Calculations with PBE in SIESTA 5.4.2 provided the band gaps of the 8 crystals of space group Pca2_1 collected in the following table. The calculations rest on crystal structures obtained beforehand by relaxation with PBEsol. The mean atomic mass given in the table is not a result of the calculations. It follows directly from the chemical formula.

```
crystal  mean atomic mass (u)  band gap (eV)
LiGaS2                  35.20            2.3
ZrO2                    41.07            3.8
ZrS2                    51.78            0.8
HfO2                    70.16            4.4
HfS2                    80.87            1.1
ZrSe2                   83.06            0.5
NiBiP                   99.55            0.0
IrSbTe                 147.19            0.5
```

The largest band gap in the table belongs to HfO2, with 4.4 eV. The smallest band gap is that of NiBiP, with 0.0 eV. The mean atomic mass and the band gap vary largely in opposite directions: a higher mean atomic mass usually coincides with a smaller band gap.

HfO2 and LiGaS2 do not follow the tendency. The mean atomic mass is 70.16 u for HfO2 and 35.20 u for LiGaS2, so higher for HfO2, while the band gap of HfO2 (4.4 eV) is larger than that of LiGaS2 (2.3 eV). In the series ZrO2 3.8 eV, ZrS2 0.8 eV, ZrSe2 0.5 eV, a single element is replaced by the next one down its group of the periodic table, and the band gap falls at each step.